**Table of change in volume per atom and maximum gap near the Fermi level for phosphorus-doped crystals**

For 8 phosphorus-doped crystals, the change in volume per atom and maximum gap near the Fermi level were calculated with r2SCAN+rVV10 using VASP, and the results are given below.

```
crystal    crystal structure                     defect  change in volume (%)  max. gap near the Fermi level (eV)
W4TeSe7                 P3m1  P-doped, cell of 36 atoms                 -0.60                                0.20
PbSb2Te4                R-3m  P-doped, cell of 28 atoms                 -2.94                                0.52
GeBiSbTe4                R3m  P-doped, cell of 28 atoms                 -2.99                                0.56
WSeS                   P-6m2  P-doped, cell of 24 atoms                 -0.63                                0.72
Ge2Bi2Te5              P-3m1  P-doped, cell of 36 atoms                 -2.31                                0.77
Si4SnC5                   Cm  P-doped, cell of 30 atoms                  3.52                                0.81
CeO2                fluorite  P-doped, cell of 24 atoms                  5.24                                0.96
C                     I4/mmm  P-doped, cell of 32 atoms                  4.13                                2.10
```

Of all entries, P-doped CeO2 has the largest change in volume per atom, at 5.24 %, and P-doped GeBiSbTe4 the smallest, at -2.99 %. A tendency is seen for the maximum gap near the Fermi level to be larger where the change in volume per atom is larger. Against this tendency, the maximum gap near the Fermi level of P-doped W4TeSe7 (0.20 eV) is smaller than that of P-doped GeBiSbTe4 (0.56 eV), even though the change in volume per atom of P-doped W4TeSe7 (-0.60 %) is larger than that of P-doped GeBiSbTe4 (-2.99 %). The 4 crystals that contain tellurium have a mean change in volume per atom of -2.21 %, the remaining ones a mean of 3.06 %.